Crystals that contain zinc and their calculated volume per atom, formation energy and band gap

Calculated values of the volume per atom, formation energy and band gap are reported here for 11 crystals that contain zinc. All calculations used PBEsol as implemented in Quantum ESPRESSO 7.5.

| crystal | volume per atom (Å³) | formation energy (eV/atom) | band gap (eV) |
|---|---|---|---|
| ZnAl2O4 (spinel) | 9.48 | -2.70 | 3.982 |
| CaHf4Zn2SnO12 (Immm) | 12.20 | -2.83 | 3.534 |
| TiZnO3 (R-3c) | 10.17 | -2.42 | 2.412 |
| Zn3CdS4 (P-43m) | 20.46 | -0.76 | 1.715 |
| ZnInSiN3 (Cc) | 11.74 | -0.60 | 1.575 |
| ZnSnO3 (Pnma) | 11.05 | -1.57 | 1.276 |
| ZnCdPbSe3 (P3m1) | 28.88 | -0.45 | 0.933 |
| ZnGeTe2 (P4/mmm) | 24.04 | -0.13 | 0.000 |
| ZnCu2PbSe4 (I-4) | 23.40 | -0.29 | 0.000 |
| ZnSi2GeN4 (I-4) | 11.18 | -0.54 | 0.000 |
| ZnIn2Pd (Pmm2) | 18.31 | -0.19 | 0.000 |

Separating the table into the 4 crystals that contain oxygen and the rest gives mean values of band gap of 2.801 eV and 0.603 eV, respectively. The table shows band gap and formation energy moving in opposite directions: where the band gap is larger, the formation energy is mostly lower. ZnAl2O4 and CaHf4Zn2SnO12 run against this tendency. The band gap of ZnAl2O4 is larger (3.982 eV against 3.534 eV), yet its formation energy is higher (-2.70 eV/atom against -2.83 eV/atom). Measured band gaps are usually larger than those calculated with PBEsol.